### Results for crystals that contain scandium: mean nearest-neighbour distance, formation energy and density

Below you will find mean nearest-neighbour distance, formation energy and density of 8 crystals that contain scandium. The numbers come from MACE-MPA-0+D3(BJ) calculations run in MACE 0.3.16. The mean atomic mass column is worked out from the formula and is not an output of the calculations.

| crystal | mean nearest-neighbour distance (Å) | formation energy (eV/atom) | density (g/cm³) | mean atomic mass (u) |
|---|---|---|---|---|
| LaScHf2O7 (C2) | 2.02 | -3.6485 | 6.338 | 59.35 |
| Sc6TeO12 (R-3) | 2.01 | -3.2924 | 4.475 | 31.02 |
| Sr2ScNbO6 (P4/mmm) | 2.15 | -3.2617 | 5.008 | 40.91 |
| LiScO2 (I4_1/amd) | 2.11 | -3.2371 | 3.432 | 20.97 |
| BaSc2HfO6 (P4/mmm) | 2.14 | -3.1028 | 6.396 | 50.17 |
| KScSn2O6 (P4/mmm) | 2.16 | -2.0751 | 5.366 | 41.75 |
| Y3Sc4N7 (R3m) | 2.32 | -1.9676 | 5.114 | 38.90 |
| Sc3InN4 (Cmmm) | 2.23 | -1.5610 | 5.537 | 38.21 |

For formation energy, the range runs from -3.6485 eV/atom for LaScHf2O7 up to -1.5610 eV/atom for Sc3InN4. In most cases a larger mean nearest-neighbour distance goes along with a higher formation energy. The trend breaks for LaScHf2O7 and Sc6TeO12. With 2.02 Å against 2.01 Å, the mean nearest-neighbour distance of LaScHf2O7 is larger, while its formation energy of -3.6485 eV/atom is lower than the -3.2924 eV/atom of Sc6TeO12. Sr2ScNbO6 and KScSn2O6 have nearly the same mean nearest-neighbour distance (2.15 Å and 2.16 Å), but their values for formation energy differ clearly: -3.2617 eV/atom against -2.0751 eV/atom.